Computed mean nearest-neighbour distance, band gap and density for a set of crystals of space group C2 that contain lead

Listed below are the mean nearest-neighbour distance, band gap and density of 12 crystals of space group C2 that contain lead, each of them calculated at the r2SCAN level with VASP.

| crystal | mean nearest-neighbour distance (Å) | band gap (eV) | density (g/cm³) |
|---|---|---|---|
| Mg10TlPb | 3.1605 | 0.00 | 3.942 |
| AgAuPb3 | 2.9304 | 0.00 | 11.699 |
| Mg2Hg2GePb3As8 | 2.5835 | 0.00 | 6.354 |
| ZnHgPbS3 | 2.4864 | 0.82 | 6.777 |
| Zn2GePbAs4 | 2.4859 | 0.00 | 5.997 |
| Zn4SiPb3As8 | 2.4599 | 0.00 | 6.193 |
| Rb2GePbO4 | 2.1200 | 2.99 | 4.992 |
| Ta2Pb3O8 | 1.9911 | 3.48 | 9.250 |
| Nb2Pb3O8 | 1.9783 | 3.47 | 7.364 |
| V2Pb3O8 | 1.8776 | 3.14 | 7.136 |
| Ge4PbO9 | 1.8110 | 4.34 | 5.951 |
| Si2GePbO8 | 1.6723 | 2.47 | 4.296 |

A steady rise in the band gap is found along V2Pb3O8 3.14 eV, Nb2Pb3O8 3.47 eV, Ta2Pb3O8 3.48 eV, where one element is exchanged for the next one down its group. In most cases, a crystal whose mean nearest-neighbour distance is larger than that of another has the smaller band gap of the two, though some pairs depart from this pattern. An exception can be seen in Ta2Pb3O8 compared with Si2GePbO8, since Ta2Pb3O8 has a larger mean nearest-neighbour distance (1.9911 Å as opposed to 1.6723 Å) but a larger band gap (3.48 eV as opposed to 2.47 eV). Another case runs against the trend. Although the mean nearest-neighbour distance of ZnHgPbS3 is larger than that of Zn4SiPb3As8 (2.4864 Å versus 2.4599 Å), the band gap of ZnHgPbS3 is larger, at 0.82 eV compared with 0.00 eV. The mean band gap is 3.31 eV among the 6 crystals that contain oxygen and 0.14 eV among those that do not.